## Results: density, maximum zone-centre phonon frequency without LO shift and minimum optical phonon frequency of crystals that contain aluminium

For 9 crystals that contain aluminium, we calculated the density, maximum zone-centre phonon frequency without LO shift and minimum optical phonon frequency with PET-OMAD-S in UPET, and the results are collected below.

```
crystal      structure  density (g/cm³)  max. phonon at Γ, no LO shift (cm⁻¹)  min. optical phonon at Γ (cm⁻¹)
LiAlPBr            R3m              2.6                                   530                               53
Sc3Al3Ga2P8       Cmm2              2.8                                   435                               42
BaAlSi           P-6m2              4.0                                   404                               98
Al2In3Sb3P2       Imm2              4.8                                   362                               32
Al3Ga2Sb4As       Imm2              4.7                                   337                               46
Al2NiMo        Heusler              6.5                                   326                              177
La2AlPtPb2        Imm2              9.3                                   316                              -77
AlInTe3            R-3              6.0                                   260                               39
Zr2Al3Tl3        P-4m2              9.0                                   244                               62
```

- La2AlPtPb2 has the highest density in the table, at 9.3 g/cm³, while LiAlPBr has the lowest density, at 2.6 g/cm³.
- There is a general tendency here: where the maximum zone-centre phonon frequency without LO shift is higher, the density is usually lower.
- One exception is Al2In3Sb3P2 against Al3Ga2Sb4As: Al2In3Sb3P2 has the higher maximum zone-centre phonon frequency without LO shift (362 cm⁻¹ against 337 cm⁻¹), yet its density is higher, at 4.8 g/cm³ compared with 4.7 g/cm³.
- Of the crystals in the table, 3 contain phosphorus. Their mean density is 3.4 g/cm³, while that of the others is 6.6 g/cm³.

A negative entry in this phonon table marks an imaginary frequency, and a structure with one is not stable in the form given.